# Young's modulus, minimum optical phonon frequency, Debye temperature and longitudinal speed of sound of crystals of four elements

The table lists the Young's modulus, minimum optical phonon frequency, Debye temperature and longitudinal speed of sound of 12 crystals of four elements, calculated with rev-vdW-DF2 in CP2K.

| crystal | Young's modulus (GPa) | min. optical phonon at Γ (cm⁻¹) | elastic Debye temperature (K) | longitudinal speed of sound (km/s) |
|---|---|---|---|---|
| Rb2Sr2I3Cl3 (Pmmm) | 21.8 | -43 | 154 | 3.06 |
| Rb2Ge2I3Cl3 (Pmmm) | 30.5 | -148 | 180 | 3.23 |
| HfSnTe2S2 (Imma) | 44.4 | 34 | 185 | 3.05 |
| GeSnTeSe (R3m) | 54.3 | 63 | 210 | 3.35 |
| Rb2Ca2BrCl5 (Cmmm) | 35.6 | -48 | 240 | 4.09 |
| K2CuAsCl6 (Fm-3m) | 39.7 | -49 | 261 | 4.47 |
| K2CuPCl6 (Fm-3m) | 42.5 | -41 | 284 | 4.70 |
| SrCaAsCl (Pmmm) | 66.5 | 51 | 303 | 4.67 |
| InBSbN (P3m1) | 108.4 | 64 | 335 | 4.80 |
| YAl2InN4 (P-42m) | 145.8 | 133 | 473 | 6.78 |
| HfNbCN (P4/mmm) | 459.0 | 175 | 606 | 7.04 |
| TiNbCN (P4/mmm) | 480.6 | 236 | 818 | 9.16 |

A higher Young's modulus is, as a rule, accompanied by a higher minimum optical phonon frequency. The tendency does not hold for K2CuAsCl6 and Rb2Sr2I3Cl3. Although the Young's modulus of K2CuAsCl6, 39.7 GPa, is higher than that of Rb2Sr2I3Cl3, 21.8 GPa, its minimum optical phonon frequency of -49 cm⁻¹ is lower than the -43 cm⁻¹ of Rb2Sr2I3Cl3.

At 236 cm⁻¹, the minimum optical phonon frequency of TiNbCN is the highest in the table. The lowest is that of Rb2Ge2I3Cl3, at -148 cm⁻¹. The mean minimum optical phonon frequency is 152 cm⁻¹ for the 4 crystals that contain nitrogen and -23 cm⁻¹ for the others.

The phonon frequencies below follow the usual convention: a negative value marks an imaginary frequency, which means the structure is unstable in this form.